**Table of volume per atom, density and bulk modulus for crystals that contain sulfur**

Table below has 11 crystals that contain sulfur. Columns: volume per atom, density and bulk modulus. All values calculated with PET-MAD-S 1.6+D3(BJ) in UPET 0.3.1.

<table>
<tr><th>crystal</th><th>volume per atom (Å³)</th><th>density (g/cm³)</th><th>bulk modulus (GPa)</th></tr>
<tr><td>ZrPtSe2S2 (Pm)</td><td>22.17</td><td>6.35</td><td>35.6</td></tr>
<tr><td>Bi2S2BrCl (Pmn2_1)</td><td>26.60</td><td>6.21</td><td>23.8</td></tr>
<tr><td>Ga4Te2SeS (P3m1)</td><td>26.47</td><td>5.06</td><td>29.9</td></tr>
<tr><td>Zn2Cd2SeS3 (R3m)</td><td>22.84</td><td>4.82</td><td>64.3</td></tr>
<tr><td>YAgS2 (P3m1)</td><td>22.98</td><td>4.71</td><td>65.9</td></tr>
<tr><td>Zn3CdS4 (P3m1)</td><td>20.62</td><td>4.40</td><td>72.5</td></tr>
<tr><td>Al4Cu4TeSe3S4 (P1)</td><td>20.20</td><td>4.39</td><td>74.8</td></tr>
<tr><td>Zn2Cd2SiGeS8 (C2/m)</td><td>19.49</td><td>4.34</td><td>83.6</td></tr>
<tr><td>GaInS2 (P6_3mc)</td><td>23.80</td><td>4.34</td><td>34.8</td></tr>
<tr><td>NbAg3S4 (P-43m)</td><td>27.18</td><td>4.16</td><td>23.4</td></tr>
<tr><td>TiSnS4 (P3m1)</td><td>21.26</td><td>3.84</td><td>40.8</td></tr>
</table>

Most crystals here follow one pattern. The larger the volume per atom, the lower the bulk modulus. A few break it. Compare YAgS2 and ZrPtSe2S2. YAgS2 has the larger volume per atom, 22.98 Å³ against 22.17 Å³. But its bulk modulus is higher, 65.9 GPa against 35.6 GPa.

Zn2Cd2SiGeS8 has the highest bulk modulus in the table, 83.6 GPa. NbAg3S4 has the lowest, 23.4 GPa. 3 crystals contain cadmium. Their mean bulk modulus is 73.5 GPa. The others average 41.1 GPa.